### Crystals that contain zinc: effective electron mass, static permittivity and birefringence

These are calculated values, not measured ones: effective electron mass, static permittivity and birefringence for 7 crystals that contain zinc, computed with r2SCAN+D3(BJ) using the unnamed plane-wave code.

```json
[
  {"crystal": "HfZnF6 (R-3)", "electron mass (mₑ)": 0.57, "static relative permittivity": 7.3, "birefringence, extraordinary less ordinary index": 0.01},
  {"crystal": "KZnF3 (cubic perovskite)", "electron mass (mₑ)": 0.46, "static relative permittivity": 8.1, "birefringence, extraordinary less ordinary index": 0.00},
  {"crystal": "ZnSe (zinc blende)", "electron mass (mₑ)": 0.13, "static relative permittivity": 9.3, "birefringence, extraordinary less ordinary index": 0.00},
  {"crystal": "K2MgZnF6 (Fm-3m)", "electron mass (mₑ)": 0.53, "static relative permittivity": 6.8, "birefringence, extraordinary less ordinary index": 0.00},
  {"crystal": "Zn2AlAgS4 (I-42m)", "electron mass (mₑ)": 0.22, "static relative permittivity": 8.1, "birefringence, extraordinary less ordinary index": -0.03},
  {"crystal": "HfZnO3 (R-3)", "electron mass (mₑ)": 0.41, "static relative permittivity": 19.0, "birefringence, extraordinary less ordinary index": -0.12},
  {"crystal": "MgTiZnSnO6 (R3)", "electron mass (mₑ)": 1.13, "static relative permittivity": 16.5, "birefringence, extraordinary less ordinary index": -0.18}
]
```

The effective electron mass ranges from 0.13 mₑ for ZnSe up to 1.13 mₑ for MgTiZnSnO6. Sorting by static permittivity does not put the effective electron mass in any recognizable order.